For 14 crystals of space group Fm-3m, the table gives the shortest interatomic distance, band gap and volume per atom as calculated with PBEsol using the unnamed code.

| crystal | shortest distance (Å) | band gap (eV) | volume per atom (Å³) |
|---|---|---|---|
| Mg2FeH6 | 1.550 | 1.80 | 7.1 |
| Rb2TlRhF6 | 1.981 | 1.89 | 18.6 |
| Rb2LiRhF6 | 1.990 | 1.86 | 13.8 |
| CaZrF6 | 2.010 | 7.01 | 19.3 |
| K2NaInF6 | 2.071 | 5.43 | 15.8 |
| Rb2LiTlF6 | 2.080 | 3.57 | 15.4 |
| Cs2NaBiF6 | 2.260 | 4.97 | 19.2 |
| Be2Si | 2.278 | 0.00 | 12.1 |
| LiScTl2Cl6 | 2.455 | 3.72 | 24.2 |
| Cs2NaScCl6 | 2.471 | 3.97 | 28.3 |
| Rb2InAgCl6 | 2.521 | 0.77 | 27.4 |
| WGe2 | 2.619 | 0.00 | 18.4 |
| Cs2AgBiBr6 | 2.752 | 1.10 | 35.0 |
| Cs2SnI6 | 2.870 | 0.00 | 42.8 |

Of the crystals listed, Cs2SnI6 has the largest shortest interatomic distance, at 2.870 Å, and Mg2FeH6 the smallest, at 1.550 Å. As a rule, the volume per atom is larger where the shortest interatomic distance is larger, with some exceptions. Be2Si has a larger shortest interatomic distance than Rb2TlRhF6 (2.278 Å against 1.981 Å). Its volume per atom, at 12.1 Å³, is nevertheless smaller than the 18.6 Å³ of Rb2TlRhF6. A further exception: WGe2 has a larger shortest interatomic distance than CaZrF6 (2.619 Å against 2.010 Å), while the volume per atom of WGe2 (18.4 Å³) is smaller than that of CaZrF6 (19.3 Å³). For the 4 crystals that contain caesium, the mean shortest interatomic distance comes to 2.588 Å. For the others it comes to 2.155 Å. Measured band gaps are usually larger than those calculated with PBEsol.